## Surface energy and mean nearest-neighbour distance of films that contain selenium

Calculations with PET-OMAD-S+D3(BJ) in UPET give the surface energy and mean nearest-neighbour distance for the 13 films that contain selenium in the table below.

```json
[
  {"crystal": "ZnCdSeS(11-20)", "crystal structure": "R3m", "film": "6.1 Å", "surface energy (J/m²)": 0.7, "mean nearest-neighbour distance (Å)": 2.3455},
  {"crystal": "Bi3SbTe4Se2(010)", "crystal structure": "Cm", "film": "8.6 Å", "surface energy (J/m²)": 0.8, "mean nearest-neighbour distance (Å)": 2.8024},
  {"crystal": "Mg2CdSe3(010)", "crystal structure": "Cc", "film": "12.7 Å", "surface energy (J/m²)": 0.6, "mean nearest-neighbour distance (Å)": 2.5286},
  {"crystal": "Sb4Te3Se3(010)", "crystal structure": "C2/m", "film": "6.2 Å", "surface energy (J/m²)": 0.8, "mean nearest-neighbour distance (Å)": 2.7518},
  {"crystal": "MgZn2SeS2(11-20)", "crystal structure": "P3m1", "film": "5.9 Å", "surface energy (J/m²)": 0.8, "mean nearest-neighbour distance (Å)": 2.3037},
  {"crystal": "ZnCd3Se4(010)", "crystal structure": "Cm", "film": "10.5 Å", "surface energy (J/m²)": 0.5, "mean nearest-neighbour distance (Å)": 2.4979},
  {"crystal": "Cd5SeS4(11-20)", "crystal structure": "R3m", "film": "6.2 Å", "surface energy (J/m²)": 0.7, "mean nearest-neighbour distance (Å)": 2.4722},
  {"crystal": "ZnBeCdSe3(11-20)", "crystal structure": "P3m1", "film": "4.0 Å", "surface energy (J/m²)": 0.5, "mean nearest-neighbour distance (Å)": 2.2897},
  {"crystal": "Cd2TeSe(11-20)", "crystal structure": "P3m1", "film": "4.4 Å", "surface energy (J/m²)": 0.4, "mean nearest-neighbour distance (Å)": 2.6116},
  {"crystal": "ZnSe(11-20)", "crystal structure": "wurtzite", "film": "6.0 Å", "surface energy (J/m²)": 0.6, "mean nearest-neighbour distance (Å)": 2.3793},
  {"crystal": "ZnCdSe2(010)", "crystal structure": "Cm", "film": "8.3 Å", "surface energy (J/m²)": 0.5, "mean nearest-neighbour distance (Å)": 2.4392},
  {"crystal": "Zn3Se2S(100)", "crystal structure": "Cmc2_1", "film": "11.7 Å", "surface energy (J/m²)": 0.6, "mean nearest-neighbour distance (Å)": 2.3260},
  {"crystal": "CdPbTeSe(11-20)", "crystal structure": "P3m1", "film": "4.6 Å", "surface energy (J/m²)": 0.3, "mean nearest-neighbour distance (Å)": 2.6900}
]
```

If we sort the crystals by mean nearest-neighbour distance, their surface energy follows no clear pattern. The mean nearest-neighbour distance ranges from 2.2897 Å for ZnBeCdSe3(11-20) up to 2.8024 Å for Bi3SbTe4Se2(010). Although MgZn2SeS2(11-20) and ZnBeCdSe3(11-20) are nearly equal in mean nearest-neighbour distance, at 2.3037 Å and 2.2897 Å, they differ clearly in surface energy, at 0.8 J/m² and 0.5 J/m².